Using the unnamed code with LDA, the density and band gap were calculated for 8 crystals of three elements, and the table below gives the values.

| crystal | structure | density (g/cm³) | band gap (eV) |
|---|---|---|---|
| GaIn15O24 | R-3 | 7.21 | 1.22 |
| KTaO3 | cubic perovskite | 7.21 | 2.13 |
| ScGa7N8 | Cm | 5.88 | 2.37 |
| CaZn2Sb2 | P-3m1 | 5.79 | 0.00 |
| Sn4SeS3 | Pm | 5.77 | 0.59 |
| CsGeBr3 | cubic perovskite | 4.75 | 0.99 |
| B2SbN | P-6m2 | 3.98 | 0.00 |
| Sr2MgAl3 | P6_3/mmc | 3.29 | 0.00 |

For ScGa7N8, the density is 5.88 g/cm³ and the band gap is 2.37 eV. For Sn4SeS3, the density is nearly the same at 5.77 g/cm³, while the band gap is clearly different at 0.59 eV. On the whole, a higher density goes with a larger band gap in this table. CaZn2Sb2 and CsGeBr3 run against this tendency: the density of CaZn2Sb2 is higher (5.79 g/cm³ against 4.75 g/cm³), yet its band gap is smaller (0.00 eV against 0.99 eV).